For 7 point defects in crystals that contain tellurium, the gap between filled and empty levels and maximum atomic spin moment were calculated with HSEsol in VASP 6.6.1. The results are given in the following table. The calculations were performed on structures that had been relaxed beforehand with r2SCAN.

| crystal | crystal structure | defect | gap between filled and empty levels (eV) | max. spin moment of an atom (μB) |
|---|---|---|---|---|
| CrSiTe3 | – | Fe-doped, sheet, cell of 30 atoms | 0.84 | 3.4 |
| ZnCdTe2 | P-4m2 | 12.5% Bi | 0.00 | 0.0 |
| Cd2TeSe | P-4m2 | V-doped, cell of 32 atoms | 0.40 | 2.2 |
| Mg3Cd3Te5Se | P3m1 | Sb-doped, cell of 36 atoms | 0.00 | 0.2 |
| Cs2MnTe2 | Ibam | H interstitial, cell of 31 atoms | 2.05 | 4.4 |
| MgHgTeSe | R3m | Mg-on-Te antisite, cell of 28 atoms | 0.00 | 0.1 |
| GaInAg2Te4 | I-4 | Ti-doped, cell of 40 atoms | 1.10 | 0.9 |

A tendency is apparent: where the gap between filled and empty levels is larger, the maximum atomic spin moment is usually larger as well. This does not hold for Ti-doped GaInAg2Te4 and Fe-doped CrSiTe3. The gap between filled and empty levels is 1.10 eV for Ti-doped GaInAg2Te4 and 0.84 eV for Fe-doped CrSiTe3, whereas the maximum atomic spin moment is 0.9 μB for Ti-doped GaInAg2Te4 and 3.4 μB for Fe-doped CrSiTe3, so that the maximum atomic spin moment of Ti-doped GaInAg2Te4 is smaller.